Data for crystals of space group P-4m2 that contain germanium: volume per atom and formation energy

Listed below are 8 crystals of space group P-4m2 that contain germanium with their volume per atom and formation energy. All values were computed with r2SCAN using VASP 6.6.1.

```
crystal,volume per atom (Å³),formation energy (eV/atom)
HfSiGe2,24.749,0.35
Si14GeC,18.745,0.08
Si5Ge6Sn,22.499,0.05
ZnGeAs2,22.560,-0.21
Ca3LaGe8,23.695,-0.53
Ti2NiPtGe2,16.209,-0.85
Hf2NiPtGe2,17.783,-0.93
Zr2NiPtGe2,18.184,-0.98
```

A higher formation energy mostly goes with a larger volume per atom in these crystals. The trend does not hold for Si14GeC relative to Ca3LaGe8: formation energy 0.08 eV/atom against -0.53 eV/atom, volume per atom 18.745 Å³ against 23.695 Å³. The crystal with the higher formation energy thus has the smaller volume per atom.

Such calculations leave open whether all of these crystals can be made. A part of them exists only on paper.